The densities of 10 crystals of space group Cm follow. They were calculated with MACE, using MACE-MPA-0+D3(BJ). The mean atomic mass is not a calculated result. It follows from the formula.

| crystal | density (g/cm³) | mean atomic mass (u) |
|---|---|---|
| Sc4AlGaIn2N8 | 5.8 | 38.6 |
| Hf2TiVO8 | 6.0 | 48.6 |
| HgCdTe2 | 6.7 | 142.1 |
| CdSn5O6 | 6.2 | 66.8 |
| Mn2CuBiSe4 | 5.9 | 87.3 |
| MgZn3O4 | 4.9 | 35.6 |
| Cd4HgTe5 | 6.1 | 128.8 |
| GaInN2 | 6.6 | 53.1 |
| Sb3AsSe6 | 6.0 | 91.4 |
| Al2AsP | 3.1 | 40.0 |

- The density ranges from 3.1 g/cm³ for Al2AsP to 6.7 g/cm³ for HgCdTe2.
- There is a positive tendency. Where the mean atomic mass is higher, the density is mostly higher too.
- Not every pair fits. For Sb3AsSe6 the mean atomic mass is 91.4 u and the density is 6.0 g/cm³. For GaInN2 they are 53.1 u and 6.6 g/cm³. The density of Sb3AsSe6 is lower, although its mean atomic mass is higher.
- For Sb3AsSe6 the mean atomic mass is higher than for GaInN2. The density of Sb3AsSe6 is nonetheless lower. This follows from the volumes per atom, 25.1 Å³ for Sb3AsSe6 and 13.4 Å³ for GaInN2.